The table lists longitudinal speed of sound, maximum zone-centre phonon frequency without LO shift and Young's modulus for 9 crystals that contain indium. All values were calculated with MACE-MPA-0 in MACE.

```
crystal                longitudinal speed of sound (km/s)  max. phonon at Γ, no LO shift (cm⁻¹)  Young's modulus (GPa)
GaIn3BiAs3 (Amm2)                                     3.3                                200.44                  39.06
GaIn2Te3 (Immm)                                       3.1                                101.76                  46.51
InNiSn2 (P-6m2)                                       3.3                                178.96                  47.35
LuIn3 (Cu3Au type)                                    3.2                                125.86                  73.61
InNiSb (half-Heusler)                                 3.7                                149.44                  74.27
AlGa2In2P5 (R3m)                                      5.6                                420.94                  94.61
Cr4InCuS8 (F-43m)                                     5.6                                359.42                  95.77
YScInN3 (I4mm)                                        6.7                                562.81                 231.34
Sc5In2N7 (C2/m)                                       7.9                                601.88                 306.07
```

The maximum zone-centre phonon frequency without LO shift ranges from 101.76 cm⁻¹ for GaIn2Te3 to 601.88 cm⁻¹ for Sc5In2N7. Sorting by the longitudinal speed of sound roughly sorts the crystals by the maximum zone-centre phonon frequency without LO shift as well, in the same direction. The tendency does not hold for InNiSb and GaIn3BiAs3. InNiSb has a higher longitudinal speed of sound (3.7 km/s vs. 3.3 km/s). Its maximum zone-centre phonon frequency without LO shift is nonetheless lower (149.44 cm⁻¹ vs. 200.44 cm⁻¹).

These results do not tell us whether every crystal here can be made. Some of them exist only on paper.